Formation energies of crystals that contain nickel

The values in the table are computed ones: the formation energies of 12 crystals that contain nickel, from PBEsol runs in VASP. The mean atomic mass is not a calculated property here. It is taken straight from the composition given by the formula.

```
crystal                formation energy (eV/atom)  mean atomic mass (u)
NiPd2Sb4 (Cm)                             -0.2965                108.37
Ni6As2P (P-6)                             -0.3682                 59.22
NiSn8Sb (C222)                            -0.0517                113.01
Co4NiSi10 (I4/m)                          -0.5804                 38.35
Ti5Ni4Pt4Ge3 (Pm)                         -0.6320                 92.02
NiAg2Sn (P3m1)                             0.1346                 98.29
MnFe2Ni7Pd2 (P4mm)                        -0.0736                 65.86
Al2Co3Ni3 (P-6m2)                         -0.2971                 50.86
Hf2Al3Ni (R-3m)                           -0.5387                 82.77
LaNiBi (half-Heusler)                     -0.7143                135.53
Mn2FeNi9 (Cmmm)                           -0.0891                 57.83
RbIn6Ni4 (P-6m2)                          -0.0625                 91.74
```

In the formation energy column the two ends are NiAg2Sn and LaNiBi: NiAg2Sn has the highest formation energy with 0.1346 eV/atom, and LaNiBi the lowest formation energy with -0.7143 eV/atom. In this table the formation energy and the mean atomic mass show no clear relation to each other. A similar formation energy does not mean a similar mean atomic mass. NiPd2Sb4 and Al2Co3Ni3 have -0.2965 eV/atom and -0.2971 eV/atom for the formation energy, but 108.37 u and 50.86 u for the mean atomic mass.